For 16 germanium-doped crystals that contain nitrogen, we calculated the change in volume per atom and substitution energy with PET-OMat-S, using UPET. The results are collected in the table that follows.

```
crystal,crystal structure,defect,change in volume (%),substitution energy (eV)
ZnCN2,I-42d,"Ge-doped, cell of 32 atoms",4.7,3.74
AlN,rock salt,"Ge-doped, cell of 54 atoms",4.6,10.94
BeSiN2,Pna2_1,"Ge-doped, cell of 32 atoms",1.2,2.52
Mg2InSbN4,Pmn2_1,"Ge-doped, cell of 32 atoms",-1.6,-0.27
Al3Ga5N8,P3m1,"Ge-doped, cell of 48 atoms",-0.1,1.15
GaAl3N4,P3m1,"Ge-doped, cell of 32 atoms",-0.6,1.28
HfTiN2,Pmmn,"Ge-doped, cell of 32 atoms",1.7,5.35
Al2GaInN4,P-42m,"Ge-doped, +1% biaxial strain in the (001) plane, cell of 32 atoms",-0.3,1.07
AlBN2,P3m1,"Ge-doped, cell of 36 atoms",-0.1,3.10
Si3N4,Fd-3m,"Ge-doped, cell of 28 atoms",1.5,2.06
ScAl2InN4,I-4,"Ge-doped, cell of 32 atoms",-2.1,0.12
AlGaPN,P3m1,"Ge-doped, cell of 36 atoms",0.6,1.14
HfPN3,Amm2,"Ge-doped, cell of 30 atoms",2.0,1.92
P3N5,Imm2,"Ge-doped, cell of 32 atoms",1.7,2.86
Sc3InN,Pm-3m,"Ge-doped, cell of 35 atoms",-1.1,-0.22
Mg2SiSnN4,I-4,"Ge-doped, cell of 32 atoms",1.3,2.33
```

The change in volume per atom ranges from -2.1 % for Ge-doped ScAl2InN4 up to 4.7 % for Ge-doped ZnCN2. Crystals with a larger change in volume per atom tend to have a higher substitution energy as well. One exception is Ge-doped HfPN3. Its change in volume per atom of 2.0 % is larger than the -0.1 % of Ge-doped AlBN2, but its substitution energy, at 1.92 eV, is lower than that of Ge-doped AlBN2, at 3.10 eV. On average, the change in volume per atom is -1.3 % for the 4 crystals that contain indium and 1.5 % for the remaining ones. All defects are treated as neutral, with energies given for atoms exchanged with the pure elements.